Calculated Grüneisen parameter, maximum zone-centre phonon frequency without LO shift, linear thermal expansion coefficient at 300 K and heat capacity at 300 K of crystals of two elements

Below, 9 crystals of two elements are listed together with their Grüneisen parameter, maximum zone-centre phonon frequency without LO shift, linear thermal expansion coefficient at 300 K and heat capacity at 300 K. All values were computed in Quantum ESPRESSO with PBEsol.

\begin{tabular}{lrrrrr}
\hline
crystal & structure & Grüneisen parameter at 300 K & max. phonon at Γ, no LO shift (cm⁻¹) & linear thermal expansion at 300 K (×10⁻⁶/K) & isobaric heat capacity at 300 K (J/(K·mol of atoms)) \\
\hline
MoC & WC type & 1.464 & 614.90 & 3.71 & 17.36 \\
GaMo3 & Pm-3n & 1.768 & 291.18 & 6.19 & 23.55 \\
Ru2P & antifluorite & 2.020 & 368.96 & 6.95 & 23.52 \\
CuRu2 & CdI2 type & 2.048 & 265.59 & 8.32 & 24.59 \\
NiAs2 & Pa-3 & 1.556 & 281.09 & 9.57 & 23.49 \\
BePd & CsCl type & 1.930 & 381.24 & 10.79 & 21.83 \\
ScPd3 & Cu3Au type & 2.154 & 217.61 & 11.07 & 24.70 \\
YHg & CsCl type & 1.713 & 101.64 & 13.07 & 25.73 \\
InPd & CsCl type & 2.955 & 143.81 & 17.02 & 25.68 \\
\hline
\end{tabular}

The highest maximum zone-centre phonon frequency without LO shift in the table belongs to MoC (614.90 cm⁻¹), the lowest maximum zone-centre phonon frequency without LO shift to YHg (101.64 cm⁻¹). Heat capacity at 300 K and maximum zone-centre phonon frequency without LO shift are negatively correlated in this set: crystals whose heat capacity at 300 K is higher mostly have a lower maximum zone-centre phonon frequency without LO shift. The trend does not hold for GaMo3 and NiAs2. Although the heat capacity at 300 K of GaMo3, 23.55 J/(K·mol of atoms), is higher than that of NiAs2, 23.49 J/(K·mol of atoms), the maximum zone-centre phonon frequency without LO shift of GaMo3 (291.18 cm⁻¹) is higher than that of NiAs2 (281.09 cm⁻¹).